Calculated data: basal-plane phonon-limited resistivity at 300 K, mean nearest-neighbour distance and basal-plane Drude plasma energy of 6 crystals that contain gallium. Method: r2SCAN. Program: the unnamed code. Mean atomic mass does not depend on the calculations. The formula fixes it.

| crystal | structure | basal-plane phonon-limited resistivity at 300 K (μΩ cm) | mean nearest-neighbour distance (Å) | mean atomic mass (u) | basal-plane Drude plasma energy (eV) |
|---|---|---|---|---|---|
| Li3Ga2 | R-3m | 11 | 2.652 | 32.05 | 5.860 |
| AlGaCo2 | P4/mmm | 5 | 2.453 | 53.64 | 4.072 |
| GaAg | WC type | 13 | 2.795 | 88.80 | 7.822 |
| BaGa3Pt | I4mm | 21 | 2.732 | 108.32 | 5.528 |
| Ta2GaC | R3m | 12 | 2.332 | 110.91 | 6.005 |
| AlGaIr2 | P4/mmm | 8 | 2.602 | 120.29 | 4.748 |

A higher basal-plane phonon-limited resistivity at 300 K mostly goes with a higher basal-plane Drude plasma energy in this table. Compare BaGa3Pt with Ta2GaC. BaGa3Pt has the higher basal-plane phonon-limited resistivity at 300 K (21 μΩ cm against 12 μΩ cm), but its basal-plane Drude plasma energy is lower (5.528 eV against 6.005 eV). Basal-plane phonon-limited resistivity at 300 K ranges from 5 μΩ cm for AlGaCo2 to 21 μΩ cm for BaGa3Pt.